# Calculated effective electron mass, band gap, formation energy and mean nearest-neighbour distance of crystals of space group P3m1

Calculations with WC in SIESTA supply the effective electron mass, band gap, formation energy and mean nearest-neighbour distance of the 6 crystals of space group P3m1 shown below.

| crystal | electron mass (mₑ) | band gap (eV) | formation energy (eV/atom) | mean nearest-neighbour distance (Å) |
|---|---|---|---|---|
| Y2AlInN4 | 0.2 | 1.13 | -1.255 | 2.10 |
| Ca3SiS | 0.4 | 0.77 | -0.906 | 2.88 |
| LaLu2ScO6 | 1.3 | 3.52 | -3.652 | 2.21 |
| BeCdNCl | 0.2 | 0.57 | -0.394 | 1.89 |
| HfSiC2 | 0.3 | 1.19 | -0.101 | 1.96 |
| LaLuO3 | 1.2 | 3.99 | -3.657 | 2.27 |

As a rule, the band gap and the effective electron mass rise together in this table, although individual crystals may depart from this. An exception is found in Y2AlInN4 and Ca3SiS. The band gap of Y2AlInN4 is larger (1.13 eV against 0.77 eV), but its effective electron mass, at 0.2 mₑ, is smaller than that of Ca3SiS, at 0.4 mₑ. Of the crystals in the table, LaLuO3 has the largest band gap, at 3.99 eV, and BeCdNCl the smallest, at 0.57 eV.

These calculations leave open whether every crystal listed can be synthesised. Several of them exist only on paper.